Below you'll find the substitution energy and change in volume per atom of 6 vanadium-doped crystals. Everything was calculated in the unnamed code at the PBEsol level.

| crystal | crystal structure | defect | substitution energy (eV) | change in volume (%) |
|---|---|---|---|---|
| CuSbS2 | Pnma | V-doped, cell of 32 atoms | 0.344 | 0.123 |
| MnNi3 | Cu3Au type | V-doped, cell of 32 atoms | -0.821 | 0.095 |
| GaP | zinc blende | V-doped, cell of 54 atoms | 1.218 | 0.037 |
| TiTaC2 | Pmmn | V-doped, cell of 32 atoms | 1.170 | -0.588 |
| Ti2WMoSi4 | Pmm2 | V-doped, cell of 32 atoms | 0.523 | -0.639 |
| NbMoN2 | P-6m2 | V-doped, cell of 36 atoms | -1.756 | -0.753 |

As far as this table goes, substitution energy and change in volume per atom look unrelated. The largest change in volume per atom in the table belongs to V-doped CuSbS2, at 0.123 %, and the smallest to V-doped NbMoN2, at -0.753 %.

These are neutral defects, and any atom added or removed is exchanged with its pure element.